For 10 crystals of space group P2_1/c, we calculated the mean nearest-neighbour distance, formation energy and density with PET-OMAD-S in UPET, and the results are collected in the table below. Unlike the other columns, the mean atomic mass is obtained from the formula rather than from the calculations.

```
crystal  mean atomic mass (u)  mean nearest-neighbour distance (Å)  formation energy (eV/atom)  density (g/cm³)
Pt5Te4                  165.1                               2.5780                     -0.2345           12.757
PtI2                    149.6                               2.6090                     -0.2631            7.894
CuTe2I                  111.4                               2.5475                     -0.1404            6.083
MgBeTe4                  90.6                               2.6807                     -0.3014            5.969
CaMgTe4                  95.8                               2.8601                     -0.7733            5.065
MgBeSe4                  58.2                               2.4388                     -0.5827            5.033
BaSnS2                   80.0                               2.6989                     -1.3276            4.703
CuP2                     41.8                               2.2109                     -0.1514            4.454
MgBeS4                   26.9                               2.1973                     -0.7411            2.798
K2SnCl6                  45.5                               2.6075                     -1.5173            2.676
```

Crystals with a higher mean atomic mass tend to have a higher density as well. One departure from this trend involves CaMgTe4 and MgBeTe4: although the mean atomic mass of CaMgTe4 is higher (95.8 u versus 90.6 u), its density, 5.065 g/cm³, is lower than that of MgBeTe4, 5.969 g/cm³. Although its atoms are heavier, CaMgTe4 is the less dense of the two because they take up more room: 31.407 Å³ per atom against 25.210 Å³ for MgBeTe4. Since density is mean atomic mass over volume per atom, the larger volume outweighs the higher mass. The density ranges from 2.676 g/cm³ for K2SnCl6 to 12.757 g/cm³ for Pt5Te4.